For each of 8 crystals of four elements, the table lists the effective hole mass and minimum direct gap. These are computed values, obtained with PBEsol as implemented in VASP.

| crystal | structure | hole mass (mₑ) | minimum direct gap (eV) |
|---|---|---|---|
| ZnSiSbAs | I2_12_12_1 | 0.089 | 0.3 |
| Ga2CdGeN4 | I-4 | 0.294 | 0.9 |
| Ba2TaBiS6 | Fm-3m | 0.569 | 1.0 |
| Al3InHg2Se8 | C2 | 0.297 | 1.2 |
| Ca6As2Br3Cl3 | P-4m2 | 0.363 | 1.6 |
| CaPCN | R3m | 0.436 | 1.7 |
| ZrTi2SnO8 | Pmm2 | 1.109 | 2.3 |
| BaCaHf2O6 | I-42m | 1.232 | 4.1 |

On the whole, a larger effective hole mass goes together with a larger minimum direct gap in this table. Compare Ba2TaBiS6 with Ca6As2Br3Cl3. The effective hole mass of Ba2TaBiS6 is larger (0.569 mₑ against 0.363 mₑ), while its minimum direct gap is smaller (1.0 eV against 1.6 eV), contrary to the tendency. Whether each of these crystals can be made is not something these calculations answer. Some of them exist only on paper.